Calculated elastic constant C33 and mean nearest-neighbour distance of crystals that contain mercury

For this exercise I calculated the elastic constant C33 and mean nearest-neighbour distance of 18 crystals that contain mercury with PET-MAD-S 1.6, running UPET 0.3.1, and collected the results in the table below. Unlike the other columns, the mean atomic mass needs no calculation beyond the formula.

```
crystal      structure  C33 (GPa)  mean nearest-neighbour distance (Å)  mean atomic mass (u)
Cu2HgPbTe4       I-42m      54.45                                2.662                130.66
CdHg2Te3          P3m1      59.19                                2.841                149.40
Al2HgS4            I-4      63.06                                2.305                 54.68
GaHgTe2         I4/mcm      67.89                                2.831                131.38
Mg2Zn2HgSe5      I-4m2      71.51                                2.520                 77.48
Cd2HgTe2S         P3m1      72.99                                2.700                118.78
HgPtAs2            R3m      78.26                                2.450                136.38
CdHgTeS         P4/mmm      79.34                                2.878                118.16
ZnCdHgSe3         P3m1      92.82                                2.560                102.55
LuCuHgAs2         P3m1      98.11                                2.608                117.79
BaHgF4            R-3m     104.55                                2.444                 68.99
Zn2Cd3HgS6        P3m1     111.34                                2.442                 71.75
ZnHgS2            P3m1     122.13                                2.392                 82.52
Zn2CdHgS4         P3m1     124.57                                2.410                 71.50
MgZn6HgS8         P3m1     132.41                                2.358                 54.60
ZnHg2N2         I4/mmm     132.53                                2.082                 98.91
Zn6BeHgS8         P3m1     147.64                                2.302                 53.65
BeHgS2            P3m1     182.80                                2.204                 68.43
```

Crystals with a larger mean nearest-neighbour distance mostly have a lower elastic constant C33. Not every pair fits. The elastic constant C33 of LuCuHgAs2 is higher than that of Al2HgS4 (98.11 GPa against 63.06 GPa), although the mean nearest-neighbour distance of LuCuHgAs2 is larger (2.608 Å against 2.305 Å). I find Al2HgS4 and Zn6BeHgS8 nearly matched in mean nearest-neighbour distance (2.305 Å, 2.302 Å), while their elastic constant C33 values (63.06 GPa, 147.64 GPa) are clearly different.